The following table contains the band gaps of 6 crystals of space group C2/m that contain phosphorus. These values were obtained by calculation with LDA, run in GPAW. Relaxation of the crystal structures had been carried out beforehand with PBE+D3(BJ). No calculation was needed for the mean atomic mass, which was derived from the formula of each crystal.

| crystal | band gap (eV) | mean atomic mass (u) |
|---|---|---|
| Zr2Cd2P3Cl3 | 0.7 | 60.65 |
| AsP2 | 0.0 | 45.62 |
| P2TeO8 | 0.9 | 28.87 |
| AgPH2O2 | 1.9 | 28.81 |
| Li2P3 | 0.8 | 21.36 |
| LiPH2O2 | 4.8 | 11.99 |

The band gap ranged from 0.0 eV for AsP2 to 4.8 eV for LiPH2O2. The table showed a tendency for the mean atomic mass to be lower in crystals where the band gap was larger.

One exception was Zr2Cd2P3Cl3, whose band gap of 0.7 eV was larger than the 0.0 eV of AsP2, while its mean atomic mass, 60.65 u, was higher than that of AsP2, 45.62 u. Averaged over the 3 crystals that contain oxygen, the band gap was 2.5 eV, and over the remaining ones 0.5 eV.